Mean nearest-neighbour distance and density of crystals of space group P-6m2

Below are the mean nearest-neighbour distance and density of 12 crystals of space group P-6m2. The calculations used PET-MAD-S 1.6 as implemented in UPET 0.3.1. No calculation is needed for the mean atomic mass, since the formula determines it.

| crystal | mean atomic mass (u) | mean nearest-neighbour distance (Å) | density (g/cm³) |
|---|---|---|---|
| ZnAu5Pt6 | 185.1 | 2.76 | 19.015 |
| Pt2SnBi | 179.5 | 2.76 | 13.773 |
| Li2Ag3Au3 | 116.0 | 2.82 | 11.677 |
| Cd3Pb3B2C2 | 100.4 | 2.40 | 8.577 |
| Cd2IBr3 | 98.6 | 2.73 | 4.508 |
| Ta2InSnS4 | 90.5 | 2.56 | 7.147 |
| Cu3SbP | 68.7 | 2.28 | 6.101 |
| YZn3As2P | 66.6 | 2.40 | 4.277 |
| Zn5Ga | 66.1 | 2.67 | 7.269 |
| Si2GeSn | 61.9 | 2.46 | 4.238 |
| NbVN2 | 43.0 | 2.13 | 7.334 |
| MgGa2SiO6 | 28.8 | 1.82 | 4.745 |

The mean atomic mass and the density tend to rise together: a higher mean atomic mass usually comes with a higher density. Cd2IBr3 and NbVN2 run counter to this tendency. The mean atomic mass of Cd2IBr3 (98.6 u) exceeds that of NbVN2 (43.0 u), whereas the density of Cd2IBr3 (4.508 g/cm³) is lower than that of NbVN2 (7.334 g/cm³). Cd2IBr3 is less dense than NbVN2 even though its atoms are heavier. The reason is the room its atoms take up, with a volume per atom of 36.3 Å³ against 9.7 Å³. The density ranges from 4.238 g/cm³ for Si2GeSn to 19.015 g/cm³ for ZnAu5Pt6.